This entry lists 10 crystals of three elements together with their band gaps, which I obtained from HSE06@PBE calculations in GPAW 26.7.0. The geometries come from an earlier relaxation with r2SCAN+D3(BJ). Unlike the other columns, the mean atomic mass needs no calculation, since the formula fixes it.

```
crystal  structure  band gap (eV)  mean atomic mass (u)
Mo2SeS3       P3m1            1.3                 61.18
SnPBr         P3m1            1.3                 76.53
SbSBr         Pnma            2.3                 77.91
AuBiF4        Cmmm            1.8                 80.32
Ga3Te2S       C2/m            1.6                 82.74
SrSnBr4     P4/nmm            3.3                 87.66
W2SeS3        P2/m            1.4                 90.47
SnAsBr        P3m1            0.8                 91.18
W2Se3S       P-6m2            1.0                106.11
BiTeI         P3m1            1.7                154.49
```

In this set the band gap is smallest for SnAsBr (0.8 eV) and largest for SrSnBr4 (3.3 eV). As far as I can tell, the mean atomic mass and the band gap vary independently in this table.